## Point defects in crystals that contain nitrogen and their maximum shift of a host atom and outward shift of the neighbours

Here we collect 8 point defects in crystals that contain nitrogen. For each one the table gives the maximum shift of a host atom and outward shift of the neighbours, calculated with MACE-MPA-0 using MACE.

```json
[
  {"crystal": "TiNbN2", "crystal structure": "P-6m2", "defect": "Nb-on-Ti antisite, cell of 36 atoms", "max. shift of a host atom (Å)": 0.03, "mean outward shift of neighbours (Å)": 0.0},
  {"crystal": "WN", "crystal structure": "WC type", "defect": "N vacancy, cell of 35 atoms", "max. shift of a host atom (Å)": 0.04, "mean outward shift of neighbours (Å)": 0.0},
  {"crystal": "Zr3HfCN3", "crystal structure": "R3m", "defect": "N vacancy (site 1 of 3), cell of 31 atoms", "max. shift of a host atom (Å)": 0.04, "mean outward shift of neighbours (Å)": 0.0},
  {"crystal": "Hf4TiN5", "crystal structure": "R-3m", "defect": "N vacancy (site 2 of 3), cell of 29 atoms", "max. shift of a host atom (Å)": 0.05, "mean outward shift of neighbours (Å)": 0.0},
  {"crystal": "Zr2HfN3", "crystal structure": "I4/mmm", "defect": "N vacancy (next to 1 Hf and 5 Zr), cell of 29 atoms", "max. shift of a host atom (Å)": 0.07, "mean outward shift of neighbours (Å)": 0.0},
  {"crystal": "Zr2TiN3", "crystal structure": "P2/m", "defect": "Zr vacancy (site 3 of 3), cell of 23 atoms", "max. shift of a host atom (Å)": 0.13, "mean outward shift of neighbours (Å)": 0.1},
  {"crystal": "AlGa2N3", "crystal structure": "Cm", "defect": "Ga vacancy (site 1 of 4), cell of 23 atoms", "max. shift of a host atom (Å)": 0.20, "mean outward shift of neighbours (Å)": 0.2},
  {"crystal": "Y3Sc2AlN6", "crystal structure": "P3m1", "defect": "N vacancy (site 1 of 6), cell of 35 atoms", "max. shift of a host atom (Å)": 0.27, "mean outward shift of neighbours (Å)": 0.2}
]
```

The maximum shift of a host atom ranges from 0.03 Å for the Nb-on-Ti antisite in TiNbN2 up to 0.27 Å for the N vacancy in Y3Sc2AlN6. If you compare pairs of crystals, the one with the larger maximum shift of a host atom mostly also has the larger outward shift of the neighbours. Averaged over the 3 crystals that contain hafnium, the maximum shift of a host atom is 0.05 Å, compared with 0.13 Å for the rest.